Calculated minimum direct gap, ionisation energy and electron affinity of films that contain indium

Calculations with LDA in SIESTA gave the minimum direct gap, ionisation energy and electron affinity listed here for 12 films that contain indium. Before these calculations, all structures had been relaxed with PBEsol.

| crystal | crystal structure | film | minimum direct gap (eV) | ionisation energy (eV) | electron affinity (eV) |
|---|---|---|---|---|---|
| In5SbAs4(100) | I-4m2 | 8.8 Å | 0.706 | 4.86 | 4.16 |
| YSc2InN4(100) | I-4m2 | 11.5 Å | 0.957 | 3.84 | 2.88 |
| AlGaInSb3(11-20) | P3m1 | 8.9 Å | 1.104 | 4.75 | 4.01 |
| AlGa4InAs6(010) | Cm | 12.2 Å | 1.137 | 5.14 | 4.28 |
| Al2InSbAs2(100) | Imm2 | 8.4 Å | 1.174 | 5.06 | 4.11 |
| InBAs2(11-20) | R3m | 3.8 Å | 1.194 | 5.41 | 4.24 |
| YScInN3(010) | Imm2 | 7.0 Å | 1.312 | 4.00 | 2.89 |
| AlGa2In2P5(11-20) | R3m | 7.9 Å | 1.584 | 5.41 | 4.18 |
| GaInO3(100) | C2/m | 19.0 Å | 1.663 | 6.94 | 5.32 |
| GaInP2(11-20) | P3m1 | 8.0 Å | 1.818 | 5.46 | 3.85 |
| In2Si2O7(110) | C2/m | 15.6 Å | 2.303 | 7.52 | 5.39 |
| InF3(11-20) | R-3c | 10.8 Å | 2.614 | 9.75 | 7.13 |

The electron affinity is largest for InF3(11-20) (7.13 eV) and smallest for YSc2InN4(100) (2.88 eV). Where the ionisation energy is higher, the electron affinity is mostly larger too. The tendency does not hold for GaInP2(11-20) and In5SbAs4(100). Although the ionisation energy of GaInP2(11-20), 5.46 eV, is higher than that of In5SbAs4(100), 4.86 eV, its electron affinity of 3.85 eV is smaller than the 4.16 eV of In5SbAs4(100).